For 8 crystals of three elements we calculated the density, effective electron mass and band gap with PBE in GPAW. The values are set out in the following table.

| crystal | structure | density (g/cm³) | electron mass (mₑ) | band gap (eV) |
|---|---|---|---|---|
| MgGeAs2 | I-42d | 4.01 | 0.06 | 0.560 |
| Li2GeSe3 | Cc | 3.66 | 0.38 | 1.582 |
| SrCu2O2 | I4_1/amd | 5.39 | 1.25 | 1.758 |
| TiPtGe | half-Heusler | 9.77 | 0.56 | 0.861 |
| Al3InP4 | P3m1 | 2.99 | 0.39 | 1.496 |
| Si2SnO6 | C222 | 3.00 | 0.62 | 3.190 |
| K6BrCl5 | P2/m | 2.07 | 0.44 | 4.720 |
| NaBS2 | R3m | 2.25 | 0.20 | 0.573 |

Crystals whose band gap is larger mostly show a larger effective electron mass as well. Compare Li2GeSe3 with TiPtGe: band gap 1.582 eV against 0.861 eV, effective electron mass 0.38 mₑ against 0.56 mₑ. Here the larger band gap comes with a smaller effective electron mass, contrary to the tendency. For band gap, the extremes are K6BrCl5 at 4.720 eV and MgGeAs2 at 0.560 eV, the former being the largest and the latter the smallest in the table. For the 3 entries that contain germanium, the mean band gap is 1.001 eV. The remaining entries have a mean of 2.347 eV.